### Formation energy and lattice parameter a of crystals of space group P4mm that contain germanium

Each row of the table is one of 11 crystals of space group P4mm that contain germanium, and the columns give its formation energy and lattice parameter a. The numbers were calculated in VASP with LDA.

| crystal | formation energy (eV/atom) | a (Å) |
|---|---|---|
| CoNiSiGe | -0.40 | 3.13 |
| ZrTiGe2O6 | -2.55 | 3.83 |
| WMoSi2Ge2 | -0.30 | 3.24 |
| Mn2Al2GePb | 0.05 | 3.99 |
| MgGeO3 | -2.25 | 3.45 |
| Ti2Ge2SeS | -0.97 | 3.50 |
| WMoSi3Ge | -0.41 | 3.21 |
| Hf2Ge2SeS | -1.15 | 3.60 |
| Ti2V2SiGe | -0.68 | 3.49 |
| Ti2W2SiGe | -0.40 | 3.64 |
| Zr2Ge2SeS | -1.25 | 3.62 |

Sorting by lattice parameter a does not put the crystals in any recognisable order of formation energy. The 5 crystals that contain silicon have a mean lattice parameter a of 3.34 Å. The others have a mean of 3.67 Å.